Below are 12 crystals of space group P2_12_12_1. For each one, the table shows the lattice parameter a and minimum direct gap that come out of our PBEsol calculations in the unnamed code.

```
crystal   a (Å)  minimum direct gap (eV)
Ba3B2As4  4.767                      1.4
Ba3B2P4   4.692                      1.5
Li2PbO2   5.268                      2.0
Na2PbO2   5.030                      2.3
Na2SnO2   5.116                      2.4
Rb2PbO2   5.792                      2.5
HfTiO4    5.329                      2.6
Ba3B2N4   4.207                      2.7
Na2GeO2   4.982                      2.7
TiSnO4    5.327                      2.8
SeO2      4.293                      3.3
KSi2BO6   4.713                      5.5
```

Knowing the lattice parameter a of a crystal here tells us little about its minimum direct gap. The minimum direct gap decreases all the way along this series, where only one element moves down its group: Na2GeO2 2.7 eV, Na2SnO2 2.4 eV, Na2PbO2 2.3 eV.